Band gap, electron affinity and ionisation energy of films with (110) faces that contain arsenic

For 6 films with (110) faces that contain arsenic I calculated the band gap, electron affinity and ionisation energy with LDA in GPAW 26.7.0. The results are in the table that follows. Structural relaxation was done separately, with r2SCAN, before the calculations reported here.

| crystal | crystal structure | film | band gap (eV) | electron affinity (eV) | ionisation energy (eV) |
|---|---|---|---|---|---|
| TiRhAs(110) | half-Heusler | 4.1 Å | 0.2 | 4.2 | 4.46 |
| Al3SbAs2(110) | – | 12 Å, Sb at the surface | 0.5 | 4.3 | 4.79 |
| AlAs(110) | – | 12 Å, As at the surface | 1.0 | 4.4 | 5.39 |
| Al3As2P(110) | – | 12 Å, P at the surface | 1.0 | 4.4 | 5.44 |
| InAs(110) | zinc blende | 12.9 Å | 0.5 | 4.5 | 4.95 |
| BAs(110) | zinc blende | 16.9 Å | 0.3 | 5.1 | 5.32 |

The data show a positive link between ionisation energy and band gap, although some crystals may not follow it. An example against the trend: BAs(110) has a higher ionisation energy than Al3SbAs2(110), 5.32 eV compared with 4.79 eV, and still a smaller band gap, 0.3 eV compared with 0.5 eV. Crystals that contain aluminium (3 of them) average 0.8 eV in band gap, while the remaining ones average 0.3 eV.